# Tin-doped crystals, with calculated maximum gap near the Fermi level, distance to the site's neighbours and change in volume per atom

The table listed the maximum gap near the Fermi level, distance to the site's neighbours and change in volume per atom of 10 tin-doped crystals, calculated with PBE+D3(BJ) in VASP.

```
crystal	crystal structure	defect	max. gap near the Fermi level (eV)	mean distance to neighbours (Å)	change in volume (%)
Al3InO6	R3	Sn-doped, cell of 40 atoms	3.066	2.0875	4.08
SbPO4	P2_1/m	Sn-doped, cell of 24 atoms	1.694	1.9915	4.55
AlPS4	P-42c	Sn-doped, cell of 24 atoms	1.180	2.5945	2.17
GaInS2	P-6m2	Sn-doped, cell of 32 atoms	0.698	2.5761	1.46
Sb2TeSeS	R3m	Sn-doped, cell of 35 atoms	0.488	2.7226	-0.49
Al4TeSeS2	P3m1	Sn-doped, cell of 32 atoms	0.338	2.7599	-0.35
BiI	C2/m	Sn-doped, cell of 24 atoms	0.336	3.1313	-1.08
HfS2	CdI2 type	Sn-doped, cell of 27 atoms	0.329	2.5764	0.89
BiSb3Te2Se4	Pm	Sn-doped, cell of 30 atoms	0.292	2.8209	-0.62
Ga2In2Se3S	P3m1	Sn-doped, cell of 32 atoms	0.264	2.6680	0.80
```

No crystal in the table exceeded Sn-doped SbPO4 in change in volume per atom, which came to 4.55 %, and none fell below Sn-doped BiI, at -1.08 %. Crystals with a larger change in volume per atom tended to have a smaller distance to the site's neighbours. An exception was Sn-doped AlPS4: its change in volume per atom of 2.17 % was larger than the 1.46 % of Sn-doped GaInS2, yet its distance to the site's neighbours, 2.5945 Å, was larger than that of Sn-doped GaInS2, 2.5761 Å. Taken separately, the 3 crystals that contain tellurium averaged -0.49 % in change in volume per atom, while the others averaged 1.84 %.